**Table of shear modulus, elastic constant C11 and Debye temperature for crystals that contain titanium**

Calculations with LDA in GPAW yield the shear modulus, elastic constant C11 and Debye temperature for 8 crystals that contain titanium. These values make up the table.

```
crystal         structure  shear modulus (GPa)  C11 (GPa)  elastic Debye temperature (K)
TiC             rock salt                  197      595.3                          957.4
BaTiO3   cubic perovskite                  125      347.4                          636.9
CaTiO3   cubic perovskite                  117      400.7                          794.8
TiBeSi           P6_3/mmc                  114      331.9                          776.1
TiSiSe             P4/nmm                   98      264.1                          555.1
TiTaRuW             F-43m                   89      413.5                          339.7
TiAlAu       half-Heusler                   62      199.2                          344.7
TiPdGe       half-Heusler                   58      209.5                          363.7
```

On the whole, the crystals with the higher Debye temperature are also those with the higher shear modulus. The tendency does not hold for TiPdGe and TiTaRuW. Although the Debye temperature is higher for TiPdGe, at 363.7 K compared with 339.7 K, its shear modulus of 58 GPa is lower than the 89 GPa of TiTaRuW.